For 12 crystals of space group P4/mmm, elastic constants C33 were calculated with CHGNet 0.3.0, using the chgnet package. The table gives the results. No calculation went into the mean atomic mass. It is taken from the formula.

| crystal | mean atomic mass (u) | C33 (GPa) |
|---|---|---|
| AuPt | 196.0 | 212.40 |
| TaAu | 189.0 | 194.65 |
| CoSnPF | 56.9 | 176.12 |
| Ba2VNiO6 | 48.0 | 136.86 |
| CaCdO2 | 46.1 | 132.25 |
| SrCoCO2 | 38.1 | 473.00 |
| SrFeCO2 | 37.5 | 218.48 |
| SrTiFe2O6 | 34.3 | 321.70 |
| CrMoO6 | 30.5 | 383.18 |
| CaCoCO2 | 28.6 | 514.61 |
| SrCaAl2O6 | 27.8 | 221.83 |
| CrSO6 | 22.5 | 339.48 |

Mostly, the mean atomic mass is lower in crystals whose elastic constant C33 is higher. AuPt and CaCdO2 go against this. AuPt has the higher elastic constant C33 (212.40 GPa against 132.25 GPa), yet its mean atomic mass is higher: 196.0 u against 46.1 u. Averaged over the 3 crystals that contain carbon, the elastic constant C33 comes to 402.03 GPa. Over the others it comes to 235.39 GPa.